Here we summarize PBEsol+D3(BJ) calculations in GPAW of the band gap and electron affinity for 17 films with (11-20) faces. Structure relaxation had been done separately, with r2SCAN.

| crystal | crystal structure | film | band gap (eV) | electron affinity (eV) |
|---|---|---|---|---|
| Al2InP3(11-20) | P3m1 | 6.0 Å | 0.55 | 4.9 |
| Al2SbAs(11-20) | R3m | 10.5 Å | 0.53 | 4.5 |
| InBP2(11-20) | R3m | 7.3 Å | 0.60 | 4.3 |
| MgHg2Te2S(11-20) | P3m1 | 8.9 Å | 1.14 | 4.3 |
| Al2GaAs2P(11-20) | P3m1 | 7.9 Å | 1.14 | 4.2 |
| InAs(11-20) | wurtzite | 6.4 Å | 1.04 | 4.2 |
| AlInSbP(11-20) | R3m | 10.7 Å | 0.83 | 4.1 |
| CdSe(11-20) | wurtzite | 6.4 Å | 1.78 | 4.1 |
| In2SbAs(11-20) | R3m | 8.9 Å | 0.71 | 4.1 |
| MgHg2S3(11-20) | P3m1 | 4.1 Å | 1.93 | 4.0 |
| Ga2AsP(11-20) | R3m | 7.8 Å | 1.14 | 4.0 |
| GaInSbP(11-20) | P3m1 | 4.2 Å | 1.38 | 3.9 |
| ZnBeCdSe3(11-20) | P3m1 | 4.0 Å | 2.51 | 3.5 |
| Zn3SeS2(11-20) | P3m1 | 3.9 Å | 2.71 | 3.3 |
| Ga2AsN(11-20) | P3m1 | 3.6 Å | 2.11 | 3.2 |
| MgBeSe2(11-20) | P3m1 | 5.8 Å | 2.85 | 3.0 |
| AlBN2(11-20) | P3m1 | 7.1 Å | 2.55 | 2.5 |

In this table, MgBeSe2(11-20) has the largest band gap, at 2.85 eV, and Al2SbAs(11-20) the smallest, at 0.53 eV. The band gap and the electron affinity tend to move in opposite directions, so a larger band gap usually comes with a smaller electron affinity. Compare MgHg2Te2S(11-20) and In2SbAs(11-20). The band gap is larger for MgHg2Te2S(11-20) (1.14 eV against 0.71 eV), but the electron affinity of MgHg2Te2S(11-20) is larger (4.3 eV against 4.1 eV), contrary to the trend. The band gap of ZnBeCdSe3(11-20) (2.51 eV) is close to that of AlBN2(11-20) (2.55 eV), yet their electron affinity differs clearly, at 3.5 eV and 2.5 eV. The mean band gap is 2.46 eV for the 4 crystals that contain selenium and 1.20 eV for all others.